### Table of mean nearest-neighbour distance and surface energy, films with (10-10) faces

This memo covers 12 films with (10-10) faces. For each, mean nearest-neighbour distance and surface energy were calculated with PET-OMAD-S, using UPET.

\begin{tabular}{lrrrr}
\hline
crystal & crystal structure & film & mean nearest-neighbour distance (Å) & surface energy (J/m²) \\
\hline
CuRhO2(10-10) & R-3m & 5.3 Å & 1.8301 & 1.62 \\
GaN(10-10) & wurtzite & 8.4 Å & 1.8762 & 1.69 \\
BP(10-10) & wurtzite & 8.3 Å & 1.8948 & 1.74 \\
ZnGeN2(10-10) & R-3m & 3.5 Å & 1.9071 & 1.66 \\
Nb2C(10-10) & CdI2 type & 5.4 Å & 2.1168 & 2.91 \\
ZnS(10-10) & P6\_3mc & 16.7 Å & 2.2749 & 0.61 \\
Ga2InP3(10-10) & P6\_3mc & 3.4 Å & 2.3205 & 0.56 \\
AlIn2P3(10-10) & P-3m1 & 9.9 Å & 2.4980 & 0.75 \\
CuSn(10-10) & NiAs type & 14.1 Å & 2.5574 & 0.88 \\
CuAuSb2(10-10) & P-3m1 & 3.7 Å & 2.6279 & 0.41 \\
PtSb(10-10) & NiAs type & 3.7 Å & 2.6773 & 0.68 \\
AuSn(10-10) & NiAs type & 15.0 Å & 2.7956 & 0.66 \\
\hline
\end{tabular}

The mean nearest-neighbour distance of AuSn(10-10) is the largest in the set (2.7956 Å). The mean nearest-neighbour distance of CuRhO2(10-10) is the smallest (1.8301 Å). In most cases, a higher surface energy goes with a smaller mean nearest-neighbour distance. Nb2C(10-10) and CuRhO2(10-10) go against this. Nb2C(10-10) has the higher surface energy (2.91 J/m² against 1.62 J/m²), yet its mean nearest-neighbour distance is larger: 2.1168 Å against 1.8301 Å. Compare also CuSn(10-10) with ZnS(10-10). The surface energy is higher for CuSn(10-10) (0.88 J/m²) than for ZnS(10-10) (0.61 J/m²). The mean nearest-neighbour distance does not follow. It is larger for CuSn(10-10) (2.5574 Å) than for ZnS(10-10) (2.2749 Å).